Calculations with PBE+D3(BJ) in VASP 6.6.1 gave the net spin moment per atom, band gap and energy above the bulk of 6 sheets that contain bromine, which are listed in the table.

```
crystal            form  net moment per atom (μB)  band gap (eV)  energy above the bulk (J/m²)
NbVAs2Br2      2 layers                       0.2            0.0                         0.582
Fe2PBr         2 layers                       1.1            0.0                         0.570
VBiP2Br2   single layer                       0.0            0.0                         0.405
CrBr2          2 layers                       1.3            0.3                         0.260
NiBrCl     single layer                       0.7            0.9                         0.252
GdYBr6         2 layers                       0.9            2.3                         0.184
```

Where the band gap was larger, the energy above the bulk was usually lower.